The following data cover 6 crystals that contain cadmium. Their density, formation energy and volume per atom were calculated with MACE-MPA-0, using MACE. Mean atomic masses are taken from the formulae and do not come from the calculations.

```
crystal	density (g/cm³)	mean atomic mass (u)	formation energy (eV/atom)	volume per atom (Å³)
Zn2CdS3 (Cmc2_1)	4.3	56.6	-0.7549	22.02
YCd4SbS2O2 (P4/mmm)	5.7	75.6	-0.8463	21.97
K2Cd2O3 (P2_1/c)	4.3	50.1	-1.2473	19.25
CaZnCd2O4 (P-42m)	5.1	49.3	-1.6876	15.96
CdSeO4 (Cmcm)	4.6	42.6	-1.0306	15.34
Cd2GeO4 (I-42d)	5.7	51.6	-1.4957	15.07
```

On the whole, a higher formation energy goes with a larger volume per atom. The tendency does not hold for CdSeO4 and K2Cd2O3. Here the crystal with the higher formation energy, CdSeO4 (-1.0306 eV/atom against -1.2473 eV/atom), has the smaller volume per atom (15.34 Å³ against 19.25 Å³).